Point defects in crystals that contain arsenic, calculated defect formation energy, outward shift of the neighbours and maximum shift of a host atom

Below are the calculated defect formation energy, outward shift of the neighbours and maximum shift of a host atom of 9 point defects in crystals that contain arsenic. All values were obtained with PBE in VASP 6.6.1.

```
crystal,crystal structure,defect,defect formation energy (eV),mean outward shift of neighbours (Å),max. shift of a host atom (Å)
Al3Sb2As,P-4m2,"Sb vacancy (site 3 of 3), cell of 23 atoms",3.259,-0.25,1.159
Al2SbAs,R3m,"As vacancy, cell of 27 atoms",3.703,-0.16,0.965
AlAs,zinc blende,"Al vacancy, cell of 31 atoms",3.099,-0.10,0.099
LiMgAs,half-Heusler,"Mg-on-Li antisite, cell of 48 atoms",1.386,-0.02,0.070
GaIn3As3P,R3m,"As-on-P antisite, cell of 32 atoms",-0.153,0.06,0.063
AlGaInAs3,P3m1,"As-on-Ga antisite, cell of 24 atoms",1.715,0.10,0.116
GaInSbAs,P3m1,"As-on-Ga antisite, cell of 36 atoms",1.309,0.11,0.121
Ga3Sb2As,P3m1,"Sb-on-As antisite, cell of 24 atoms",0.245,0.12,0.154
Fe2SbAsO6,R3m,"Fe vacancy (6-fold site), cell of 29 atoms",3.956,0.19,0.333
```

The defect formation energy ranges from -0.153 eV for the As-on-P antisite in GaIn3As3P to 3.956 eV for the Fe vacancy in Fe2SbAsO6. Crystals with a larger maximum shift of a host atom tend to have a higher defect formation energy. The Sb-on-As antisite in Ga3Sb2As and the Al vacancy in AlAs run against this tendency: the Sb-on-As antisite in Ga3Sb2As has the larger maximum shift of a host atom (0.154 Å against 0.099 Å), yet its defect formation energy is lower (0.245 eV against 3.099 eV). Defect energies are for neutral defects, with atoms exchanged with the pure elements.